**Calculated Young's modulus and longitudinal speed of sound for crystals that contain fluorine**

Calculations with PET-MAD-S 1.6 in UPET were carried out for 13 crystals that contain fluorine, and the resulting Young's modulus and longitudinal speed of sound are collected in the table.

| crystal | Young's modulus (GPa) | longitudinal speed of sound (km/s) |
|---|---|---|
| LiF (rock salt) | 125.52 | 7.226 |
| KMgF3 (cubic perovskite) | 131.29 | 6.917 |
| Mg2Zn2HF7 (Cm) | 111.11 | 6.134 |
| RbMgF3 (cubic perovskite) | 121.88 | 5.777 |
| CuGePF (P4/mmm) | 112.81 | 5.328 |
| Zn3CdF8 (C2/m) | 87.12 | 5.150 |
| SrCdF4 (R-3m) | 83.15 | 5.006 |
| K2YTe2F (Cmmm) | 39.07 | 3.775 |
| CsRbNa2Be2F8 (P3) | 26.57 | 3.744 |
| CsRb2KZr2F12 (P3m1) | 35.40 | 3.410 |
| Na8Tl2Br2ClF7 (Pm) | 38.32 | 3.286 |
| Cs2InAgClF5 (I4mm) | 36.43 | 3.249 |
| Ge3SnF8 (C2) | 17.32 | 2.389 |

On the whole, longitudinal speed of sound increases along with Young's modulus: where the Young's modulus is higher, the longitudinal speed of sound is usually higher too. An exception is found for Na8Tl2Br2ClF7 and CsRbNa2Be2F8: Na8Tl2Br2ClF7 has the higher Young's modulus of the two (38.32 GPa against 26.57 GPa), yet its longitudinal speed of sound is lower (3.286 km/s against 3.744 km/s).

The lowest longitudinal speed of sound is obtained for Ge3SnF8 (2.389 km/s) and the highest longitudinal speed of sound for LiF (7.226 km/s). Averaged over the 3 crystals that contain magnesium, the longitudinal speed of sound comes to 6.276 km/s, while the other crystals give a mean of 4.256 km/s. It cannot be concluded from such calculations that every one of these crystals can be synthesised. Some are known only as hypothetical structures.